### Calculated lattice parameter a and density of crystals of space group P2/m that contain copper

For 12 crystals of space group P2/m that contain copper, lattice parameter a and density were calculated with LDA in SIESTA and are tabulated below.

```
crystal     a (Å)  density (g/cm³)
CoNi2Cu      4.24            9.762
Co4NiCu2Ir   4.28           11.735
Al2CuPt      4.39            9.535
Al2CuAg      4.53            6.517
Co2CuAg3     4.71           10.376
Al6CoNiCu4   4.74            5.862
Al6CoCu4Rh   4.83            6.115
Al6CoCu4Ir   4.85            7.019
Cu3PtSn4     5.08            9.669
Zn4GaCuO6    5.22            7.202
CuAu3Sn4     5.39           11.192
CuWSe4       5.43            7.804
```

Here the density and the lattice parameter a are not clearly related.